**Films that contain oxygen: ionisation energy, band gap and electron affinity**

The table below contains 6 films that contain oxygen. For each of them it gives the ionisation energy, band gap and electron affinity, which were calculated with revPBE using SIESTA. The crystal structures had been relaxed with r2SCAN before these calculations were made.

| crystal | crystal structure | film | ionisation energy (eV) | band gap (eV) | electron affinity (eV) |
|---|---|---|---|---|---|
| NbAlO4(010) | Pbcn | 5.6 Å | 7.20 | 3.81 | 3.393 |
| CdSnO3(11-20) | R-3 | 5.5 Å | 6.30 | 1.47 | 4.827 |
| HfSnO4(110) | I4_1md | 9.7 Å | 7.53 | 2.49 | 5.045 |
| Na3PN2O6(010) | Imm2 | 5.2 Å | 4.75 | 2.47 | 2.283 |
| ZrSO(101) | P4/nmm | 9.3 Å | 5.09 | 1.39 | 3.696 |
| Sc2TaNbO8(001) | Immm | 6.8 Å | 6.66 | 2.98 | 3.677 |

As a general tendency, the ionisation energy is higher where the band gap is larger. Compare NbAlO4(010) with HfSnO4(110). Although NbAlO4(010) has the larger band gap (3.81 eV, against 2.49 eV for HfSnO4(110)), its ionisation energy of 7.20 eV is lower than the 7.53 eV of HfSnO4(110).

The band gap ranges from 1.39 eV for ZrSO(101) to 3.81 eV for NbAlO4(010). Although HfSnO4(110) and Na3PN2O6(010) are almost equal in band gap (2.49 eV against 2.47 eV), the ionisation energy of HfSnO4(110) is 7.53 eV and that of Na3PN2O6(010) is 4.75 eV.